### Crystals that contain oxygen compared by band gap, net spin moment per atom and volume per atom

We calculated the band gap, net spin moment per atom and volume per atom of 9 crystals that contain oxygen with PBE+U. The calculations used SIESTA. The table gives the results.

```
crystal        structure  band gap (eV)  net moment per atom (μB)  volume per atom (Å³)
NaMnO2               P-1            1.9                      0.00                 11.36
CdNiO2              R-3m            0.5                      0.00                 11.51
K2NiO2            I4/mmm            2.4                      0.40                 20.48
CuPb2H4Cl2O4        P4mm            1.6                      0.08                 15.13
BaSrMnSnO6          P3m1            2.1                      0.30                 15.27
CuSeO4              Cmcm            0.2                      0.17                 12.63
VMn2PO7               Cm            2.0                      0.91                 12.63
CuPb2H4BrClO4       P4mm            1.4                      0.08                 15.85
MnHO2             P2_1/c            1.6                      0.00                  8.74
```

Crystals with a larger net spin moment per atom tend to have a larger volume per atom. VMn2PO7 and CuPb2H4BrClO4 go against this trend. The net spin moment per atom of VMn2PO7 is larger (0.91 μB against 0.08 μB). Yet its volume per atom is smaller: 12.63 Å³ against 15.85 Å³.